Listed below are 8 crystals of space group P-42m that contain nitrogen. Their elastic constant C12, minimum optical phonon frequency and lattice parameter a were calculated in UPET 0.3.1 with PET-MAD-S 1.6. Mean atomic mass comes from the formula alone.

| crystal | mean atomic mass (u) | C12 (GPa) | min. optical phonon at Γ (cm⁻¹) | a (Å) |
|---|---|---|---|---|
| ScAl2GaN4 | 28.1 | 144.2 | 219 | 4.5147 |
| ScAlGa2N4 | 33.4 | 147.6 | 195 | 4.5788 |
| YAl2GaN4 | 33.6 | 139.6 | 183 | 4.6033 |
| YAlGa2N4 | 38.9 | 137.8 | 179 | 4.6902 |
| ScAl5Ga2N8 | 27.0 | 147.7 | 172 | 4.4578 |
| ScGa6InN8 | 43.1 | 140.7 | 126 | 4.6093 |
| YGa6InN8 | 45.9 | 135.5 | 115 | 4.6566 |
| In4As2PN | 81.8 | 60.0 | 62 | 5.7553 |

Crystals with a higher elastic constant C12 mostly have a smaller lattice parameter a. An exception is ScAlGa2N4: its elastic constant C12 is higher than that of ScAl2GaN4 (147.6 GPa against 144.2 GPa), yet its lattice parameter a is larger (4.5788 Å against 4.5147 Å). Mean elastic constant C12: 112.1 GPa for the 3 crystals that contain indium, 143.4 GPa for the rest. Elastic constant C12 ranges from 60.0 GPa for In4As2PN to 147.7 GPa for ScAl5Ga2N8. Whether each of these crystals can be made is not shown by such calculations, and some are known only on paper.